Calculations with PBE+U, carried out in VASP, yielded the volume per atom, formation energy and maximum atomic spin moment of the 11 crystals of space group I4/mcm shown in the table. The mean atomic mass listed in the table is obtained from the formula alone.

| crystal | mean atomic mass (u) | volume per atom (Å³) | formation energy (eV/atom) | max. spin moment of an atom (μB) |
|---|---|---|---|---|
| CaMn2B2O6 | 24.3 | 12.62 | -2.573 | 4.59 |
| CaFe2B2O6 | 24.5 | 12.52 | -2.444 | 3.74 |
| Na4CoCuF8 | 26.2 | 13.69 | -2.537 | 2.75 |
| SrFe2B2O6 | 28.8 | 13.47 | -2.477 | 3.74 |
| LaMn2F11 | 32.7 | 14.27 | -3.035 | 2.96 |
| BaFe2B2O6 | 33.3 | 14.72 | -2.487 | 3.74 |
| Rb4FeCuF8 | 43.8 | 18.19 | -2.693 | 3.79 |
| MnAuF4 | 54.6 | 13.42 | -2.008 | 4.67 |
| EuCo2C2 | 58.8 | 15.60 | 0.174 | 6.69 |
| Eu3AlO4F | 62.9 | 14.58 | -3.375 | 6.74 |
| CaGd4ZnPd2 | 118.4 | 26.24 | -0.476 | 7.08 |

A higher mean atomic mass is in general accompanied by a larger volume per atom. One departure is seen for MnAuF4, whose mean atomic mass of 54.6 u is higher than the 32.7 u of LaMn2F11, while its volume per atom of 13.42 Å³ is smaller than the 14.27 Å³ of LaMn2F11. A steady rise of the volume per atom is found along the series CaFe2B2O6 12.52 Å³, SrFe2B2O6 13.47 Å³, BaFe2B2O6 14.72 Å³, where only one element changes down a group. Among the crystals listed, CaGd4ZnPd2 has the largest volume per atom, at 26.24 Å³, and CaFe2B2O6 the smallest, at 12.52 Å³.